**Crystals of three elements compared by minimum direct gap and effective electron mass**

We calculated the minimum direct gap and effective electron mass of 12 crystals of three elements with AM05, using VASP, and collect the values below. Before these calculations, all structures were relaxed with a different method, r2SCAN. Mean atomic masses are taken from the formulas and do not depend on the calculations.

```
crystal	structure	mean atomic mass (u)	minimum direct gap (eV)	electron mass (mₑ)
Ga2CdS4	spinel	54	1.586	0.1
Zn4Te3S	Cm	85	0.682	0.1
In2HgS4	I-4	80	1.182	0.2
HfSnS4	Imma	71	0.403	0.2
Mg4Te3S	Cm	64	1.910	0.2
Al3AsP2	P-4m2	36	1.415	0.3
TlAgS	Pnma	115	0.398	0.3
Ag3PS3	R3c	64	1.698	0.4
K3SbS4	I-43m	46	2.343	0.5
ZnMoO4	I4_1/a	38	1.864	1.0
Ag3AsO3	R3c	64	2.055	1.0
CaMoO4	I4_1/a	33	3.379	2.6
```

Of all entries, CaMoO4 has the largest minimum direct gap, 3.379 eV, and TlAgS the smallest, 0.398 eV. In most pairs of crystals, the one with the higher mean atomic mass has the smaller minimum direct gap. An exception appears between Ag3AsO3 (mean atomic mass 64 u, minimum direct gap 2.055 eV) and Al3AsP2 (mean atomic mass 36 u, minimum direct gap 1.415 eV). The mean atomic mass is higher for Ag3AsO3, but its minimum direct gap is larger.